For 8 crystals that contain selenium, Debye temperature and Young's modulus were calculated with Stillinger-Weber using LAMMPS. The results are listed below.

| crystal | elastic Debye temperature (K) | Young's modulus (GPa) |
|---|---|---|
| Zn8Te4Se3S (I-4m2) | 279.2 | 85.2 |
| Zn2TeSe (Pmc2_1) | 272.4 | 83.4 |
| ZnCd2Se3 (Imm2) | 259.8 | 77.2 |
| Cd5HgSe6 (P31m) | 237.0 | 73.5 |
| CdHg2SeS2 (Cmc2_1) | 219.9 | 70.1 |
| ZnCdHgSe3 (C222) | 220.2 | 65.7 |
| Cd3HgTe2Se2 (P3m1) | 197.5 | 57.7 |
| CdHg5Se6 (P31m) | 178.0 | 54.6 |

Of all entries, Zn8Te4Se3S shows the highest Debye temperature and CdHg5Se6 the lowest: 279.2 K against 178.0 K. The table shows a tendency for Young's modulus to be higher where Debye temperature is higher.

ZnCdHgSe3 and CdHg2SeS2 do not fit this pattern. Debye temperature is higher for ZnCdHgSe3 (220.2 K against 219.9 K), while its Young's modulus is lower (65.7 GPa against 70.1 GPa). Averaged over the 5 crystals that contain mercury, Debye temperature is 210.5 K. Over the other crystals it is 270.5 K.